### Maximum gap near the Fermi level and maximum atomic spin moment of point defects in crystals that contain chlorine: calculated values

This table holds calculated maximum gap near the Fermi level and maximum atomic spin moment for 10 point defects in crystals that contain chlorine. The calculations used LDA and were run in SIESTA 5.4.2. I took the structures from an earlier relaxation with PBE.

```
crystal       crystal structure                                                                  defect  max. gap near the Fermi level (eV)  max. spin moment of an atom (μB)
Rb3BrCl2                  P-6m2                                              Se-doped, cell of 24 atoms                                2.82                             0.880
Cs2PtCl6                  Fm-3m                                               S-doped, cell of 36 atoms                                0.91                             0.813
Mg2ZnCl6                      –                                       Se-doped, sheet, cell of 27 atoms                                3.70                             0.701
Ca2NCl                    P-3m1                                               C-doped, cell of 36 atoms                                1.38                             0.578
Cs2Au2Br3Cl3               Fmm2                                              Te-doped, cell of 30 atoms                                1.20                             0.511
Bi4BrCl3O4                 Amm2                                       Bi interstitial, cell of 25 atoms                                1.42                             0.501
CsMgCl3                P6_3/mmc                                       Cs interstitial, cell of 31 atoms                                3.93                             0.411
CdCl2                         –                                     Cd vacancy, sheet, cell of 35 atoms                                3.88                             0.238
CaClF                    P4/nmm                                            Ca vacancy, cell of 47 atoms                                5.88                             0.205
K2NaCl3                   P-3m1  Na vacancy, −1.2% biaxial strain in the (0001) plane, cell of 23 atoms                                4.80                             0.149
```

Crystals with a larger maximum atomic spin moment mostly have a smaller maximum gap near the Fermi level. Against this trend, Se-doped Rb3BrCl2 has a maximum gap near the Fermi level of 2.82 eV, which is larger than the 1.20 eV of Te-doped Cs2Au2Br3Cl3, although its maximum atomic spin moment of 0.880 μB is larger than the 0.511 μB of Te-doped Cs2Au2Br3Cl3. The maximum atomic spin moment is largest for Se-doped Rb3BrCl2 (0.880 μB) and smallest for the Na vacancy in K2NaCl3 (0.149 μB).